### Calculated density of states near the Fermi level and change in volume per atom for point defects in crystals that contain chromium

This table gathers the density of states near the Fermi level and change in volume per atom of 8 point defects in crystals that contain chromium, all computed at the PBEsol level with VASP.

\begin{tabular}{lrrrr}
\hline
crystal & crystal structure & defect & DOS within 0.4 eV of the Fermi level (states/eV per atom) & change in volume (\%) \\
\hline
Cr3Ir & Pm-3n & 25\% Ru & 1.3 & -0.3 \\
Cr2GaC & P6\_3/mmc & 25\% N & 0.9 & 0.2 \\
Cr3NiSb4 & P-3m1 & 25\% As & 0.7 & -5.2 \\
CrB & Cmcm & O-doped, cell of 24 atoms & 0.7 & 1.3 \\
ScCrC2 & P6\_3/mmc & N-doped, cell of 32 atoms & 0.5 & -0.3 \\
Ti2CrN3 & P-3m1 & W-doped, cell of 24 atoms & 0.5 & 1.6 \\
CrO2 & P4\_2/mnm & Sc-doped, cell of 24 atoms & 0.4 & 2.9 \\
Sr2HfCrO6 & Fm-3m & Sb-doped, cell of 40 atoms & 0.2 & 2.7 \\
\hline
\end{tabular}

Crystals with a higher density of states near the Fermi level tend, on the whole, to have a smaller change in volume per atom. The tendency does not hold everywhere. For O-doped CrB, the density of states near the Fermi level is 0.7 states/eV per atom, above the 0.5 states/eV per atom of N-doped ScCrC2, but the change in volume per atom of O-doped CrB, 1.3 %, is larger than that of N-doped ScCrC2, -0.3 %. The largest change in volume per atom in the table belongs to Sc-doped CrO2 (2.9 %), the smallest to Cr3NiSb4 with 25% As (-5.2 %).